Values of minimum direct gap, electron affinity and ionisation energy across single layers

Using GPAW 26.7.0 at the HSE06@PBE level, we calculated the minimum direct gap, electron affinity and ionisation energy of 11 single layers. The table summarizes the results. Prior relaxation of the structures used LDA.

```
crystal   minimum direct gap (eV)  electron affinity (eV)  ionisation energy (eV)
SnTe                        0.763                     3.1                    3.87
GeTe                        0.996                     3.1                    4.01
PbTe                        1.461                     3.0                    4.47
MoSe2                       2.143                     3.3                    5.39
Sb2S3                       1.888                     3.9                    5.62
GaN                         3.930                     2.5                    6.19
AlN                         4.939                     2.1                    6.23
GaInSeS                     2.364                     3.9                    6.26
ZnCd3I8                     3.228                     3.4                    6.64
ZrHf4S10                    2.095                     4.8                    6.80
ZnCd3Br8                    4.688                     3.1                    7.79
```

The largest minimum direct gap belongs to AlN (4.939 eV), the smallest to SnTe (0.763 eV). A higher ionisation energy mostly goes with a larger minimum direct gap. ZrHf4S10 departs from this trend: its ionisation energy of 6.80 eV exceeds the 6.19 eV of GaN, yet its minimum direct gap of 2.095 eV is smaller than the 3.930 eV of GaN. Likewise, ZnCd3I8 combines a higher ionisation energy than AlN (6.64 eV vs. 6.23 eV) with a smaller minimum direct gap (3.228 eV vs. 4.939 eV). With similar ionisation energies of 6.23 eV and 6.26 eV, AlN and GaInSeS still differ markedly in minimum direct gap: 4.939 eV against 2.364 eV.